## Data set of crystals of space group R-3m: minimum direct gap and density

The table below gives minimum direct gap and density for 10 crystals of space group R-3m, calculated with r2SCAN using VASP. Keep in mind that the mean atomic mass is fixed by the formula alone and is not a calculated result.

```
crystal   mean atomic mass (u)  minimum direct gap (eV)  density (g/cm³)
CdHgO2                    86.2                    0.781             8.60
Ba2NCl                    81.0                    1.262             4.85
Ba2AsCl                   96.3                    1.394             4.35
Ba2PCl                    85.3                    1.445             3.99
Li6BiSb                   46.5                    1.650             4.29
AlAuO2                    64.0                    2.283             9.55
CaLaPO                    56.5                    2.598             4.09
RbLaS2                    72.1                    3.220             3.88
Sr3As2O8                  41.6                    4.961             4.93
Ba3Nb2O8                  55.8                    5.388             5.32
```

Across the table, a larger minimum direct gap tends to go with a lower mean atomic mass. RbLaS2 and Li6BiSb go against this tendency. RbLaS2 has the larger minimum direct gap of the two (3.220 eV against 1.650 eV), yet its mean atomic mass (72.1 u) is higher than that of Li6BiSb (46.5 u). Ba3Nb2O8 has the largest minimum direct gap in the table, at 5.388 eV. The smallest minimum direct gap belongs to CdHgO2, at 0.781 eV. Not every group series is regular. In Ba2NCl 1.262 eV, Ba2PCl 1.445 eV, Ba2AsCl 1.394 eV, with one element moving down its group, the minimum direct gap does not rise or fall steadily.